Recorded below are the defect formation energy and density of states near the Fermi level of 7 point defects in crystals that contain magnesium. Every value was calculated with LDA using GPAW.

```
crystal,crystal structure,defect,defect formation energy (eV),DOS within 0.4 eV of the Fermi level (states/eV per atom)
Mg2PtSi,P6_3/mmc,"Pt-on-Si antisite, cell of 32 atoms",-0.007,0.21
Li4Mg3Cd,R-3m,"Mg vacancy (8-fold site), cell of 31 atoms",0.723,0.36
MgB2,P6/mmm,"O interstitial, cell of 25 atoms",-2.249,0.19
MgCuO2,I4_1/amd,"H interstitial, cell of 33 atoms",-0.331,0.32
MgAl2,P-3m1,"Al vacancy, cell of 26 atoms",0.879,0.38
Mg2Cu3Ag,R-3m,"Cu-on-Ag antisite, cell of 24 atoms",-0.061,0.37
Mg17Al6Tl6,C2,"Tl vacancy (next to 1 Al, 9 Mg and 2 Tl), cell of 28 atoms",0.422,0.37
```

On the whole, the density of states near the Fermi level is higher where the defect formation energy is higher. A departure from this is found for the Mg vacancy in Li4Mg3Cd and the Cu-on-Ag antisite in Mg2Cu3Ag. Although the defect formation energy of the Mg vacancy in Li4Mg3Cd is higher (0.723 eV versus −0.061 eV), its density of states near the Fermi level is lower (0.36 states/eV per atom versus 0.37 states/eV per atom). The highest defect formation energy belongs to the Al vacancy in MgAl2 (0.879 eV) and the lowest to the O interstitial in MgB2 (−2.249 eV). All defects are taken as neutral, with energies given for exchange of atoms with the pure elements.